## Calculated volume per atom, minimum optical phonon frequency and Young's modulus for crystals that contain copper

The following table covers 20 crystals that contain copper and gives their volume per atom, minimum optical phonon frequency and Young's modulus as calculated with EAM in LAMMPS 22 Jul 2025.

| crystal | volume per atom (Å³) | min. optical phonon at Γ (cm⁻¹) | Young's modulus (GPa) |
|---|---|---|---|
| CoNi2Cu (C2/m) | 11.17 | 134.4 | 197.17 |
| Co2NiCu2 (Imm2) | 11.32 | 99.8 | 177.61 |
| Co3NiCu (Imm2) | 11.23 | 101.1 | 176.62 |
| Co7Cu (Cmm2) | 11.20 | 128.2 | 176.18 |
| Co3NiCu2 (Cm) | 11.31 | 105.5 | 171.77 |
| CoCuPt2 (R3m) | 13.23 | 60.5 | 161.45 |
| Ni2Cu3 (Immm) | 11.57 | 92.9 | 161.41 |
| CoNiCuPt (P4mm) | 11.96 | 104.7 | 152.53 |
| CoCu3 (P6_3/mmc) | 11.75 | 106.4 | 141.03 |
| Fe2Co3Cu3 (P-4m2) | 11.59 | 133.8 | 132.41 |
| Fe2Co3Cu3 (P4mm) | 11.61 | 126.9 | 127.53 |
| Fe2CoCu3Pt2 (Pmm2) | 12.02 | 92.9 | 124.72 |
| Co9CuAg2 (Pm) | 12.30 | 71.5 | 123.53 |
| CoCuAg (P2_1/m) | 13.70 | 69.7 | 106.16 |
| NiCuAgPd (Cm) | 14.03 | 90.0 | 99.46 |
| Al5Cu (C2/m) | 15.89 | 119.5 | 96.21 |
| Cu3Pd (Cu3Au type) | 12.67 | 140.0 | 87.39 |
| Al4Cu (R-3m) | 15.75 | 72.3 | 84.59 |
| Ti2AlCu (P3m1) | 16.33 | 72.4 | 80.22 |
| TiAlCu2 (P4/mmm) | 14.58 | 89.0 | 78.97 |

Crystals with a higher Young's modulus mostly have a smaller volume per atom. The trend fails for CoCuPt2 against Fe2Co3Cu3 (P4mm): CoCuPt2 leads in Young's modulus (161.45 GPa against 127.53 GPa), but its volume per atom is larger (13.23 Å³ against 11.61 Å³).